Crystals of four elements: density of states near the Fermi level, formation energy and net spin moment per atom

Let's look at 16 crystals of four elements. We use SIESTA with PBE to calculate their density of states near the Fermi level, formation energy and net spin moment per atom, and the table sums them up.

<table>
<tr><th>crystal</th><th>structure</th><th>DOS within 0.2 eV of the Fermi level (states/eV per atom)</th><th>formation energy (eV/atom)</th><th>net moment per atom (μB)</th></tr>
<tr><td>Ba2ZrRuO6</td><td>P4/mmm</td><td>0.29</td><td>-2.6445</td><td>0.204</td></tr>
<tr><td>Ca2NbFeO6</td><td>P4/mmm</td><td>0.27</td><td>-2.6359</td><td>0.377</td></tr>
<tr><td>Ca2RuSnO6</td><td>I4/m</td><td>0.46</td><td>-1.9747</td><td>0.200</td></tr>
<tr><td>KScFe2O4</td><td>P4/mmm</td><td>0.34</td><td>-1.9145</td><td>0.786</td></tr>
<tr><td>TiInH2O4</td><td>Pm</td><td>0.38</td><td>-1.7869</td><td>0.119</td></tr>
<tr><td>HfRuPb2O6</td><td>P4/mmm</td><td>0.33</td><td>-1.7460</td><td>0.174</td></tr>
<tr><td>VZnSO2</td><td>P4/mmm</td><td>0.28</td><td>-1.4303</td><td>0.145</td></tr>
<tr><td>Ti2Mo2CN3</td><td>P3m1</td><td>0.54</td><td>-0.8924</td><td>0.147</td></tr>
<tr><td>Al3CoNiIr</td><td>P4mm</td><td>0.40</td><td>-0.7384</td><td>0.083</td></tr>
<tr><td>TiNbAl2Co4</td><td>R-3m</td><td>0.45</td><td>-0.5204</td><td>0.375</td></tr>
<tr><td>HfVNiSi2</td><td>I-4m2</td><td>0.96</td><td>-0.4884</td><td>0.000</td></tr>
<tr><td>FeCo3Si3Ge</td><td>R3</td><td>0.60</td><td>-0.4046</td><td>0.131</td></tr>
<tr><td>Mn3Ga2Fe3C2</td><td>P-4m2</td><td>0.74</td><td>-0.0977</td><td>0.887</td></tr>
<tr><td>MnFeCo2Ni4</td><td>Pmm2</td><td>0.93</td><td>-0.0610</td><td>1.446</td></tr>
<tr><td>FeCo2Ni4Pt</td><td>P4mm</td><td>0.98</td><td>-0.0588</td><td>1.160</td></tr>
<tr><td>Cd2Co3Ni3C2</td><td>P4mm</td><td>0.82</td><td>0.0578</td><td>0.127</td></tr>
</table>

The net spin moment per atom runs from 0.000 μB for HfVNiSi2 up to 1.446 μB for MnFeCo2Ni4. If we plot density of states near the Fermi level against net spin moment per atom for these crystals, we get no clear pattern.